### Films that contain aluminium: density of states near the Fermi level and work function

For 9 films that contain aluminium, density of states near the Fermi level and work function were computed with SIESTA 5.4.2 at the vdW-DF level and are collected below. Geometry relaxation had been carried out with PBE before these calculations.

```
crystal            crystal structure                    film  DOS within 0.2 eV of the Fermi level (states/eV per atom)  work function (eV)
ZrAl(11-20)                  WC type                   6.1 Å                                                        0.7                 2.8
Ti2Al3Co5Cu5(100)                  –  7 Å, Ti at the surface                                                        0.8                 3.6
Al3In2Co5Cu5(100)                  –  7 Å, In at the surface                                                        0.9                 4.1
VAl3(100)                     I4/mmm                   3.8 Å                                                        0.8                 4.1
Al5As2N3(100)                  I-4m2                   5.3 Å                                                        0.1                 4.1
Al2NiAg(010)                    C2/m                   4.3 Å                                                        0.8                 4.1
Al3Co5Cu5Sn2(100)                  –  7 Å, Sn at the surface                                                        0.9                 4.2
AlFe2W(110)                  Heusler                   6.2 Å                                                        0.9                 4.5
Al2CoRu(110)                 Heusler                   4.2 Å                                                        1.5                 4.6
```

We find the smallest work function for ZrAl(11-20), 2.8 eV, and the largest for Al2CoRu(110), 4.6 eV. In general, work function and density of states near the Fermi level rise together in this set. This does not hold for Al5As2N3(100) and Ti2Al3Co5Cu5(100): Al5As2N3(100) has the larger work function (4.1 eV against 3.6 eV), but its density of states near the Fermi level is lower (0.1 states/eV per atom against 0.8 states/eV per atom).